## How crystals of space group Amm2 compare in formation energy and density

None of the numbers below were measured. The formation energy and density of these 9 crystals of space group Amm2 were calculated with r2SCAN in VASP.

```
crystal      formation energy (eV/atom)  density (g/cm³)
TaNb4P5                         -1.0777              7.4
HfSi3C4                         -0.1659              5.5
AlAgSe2                         -0.5879              4.9
In4Sb3As                        -0.2618              5.6
AlAgS2                          -0.7461              3.9
Ta3VO10                         -2.8472              5.5
ZnCdSn4O10                      -1.7080              6.2
NaLiTaNbSe6                     -0.8479              3.7
Sc4ZrHfO10                      -3.8644              4.7
```

TaNb4P5 has the highest density in the table, at 7.4 g/cm³, and NaLiTaNbSe6 the lowest, at 3.7 g/cm³. Sorting the crystals by formation energy does not bring any clear order to their densities.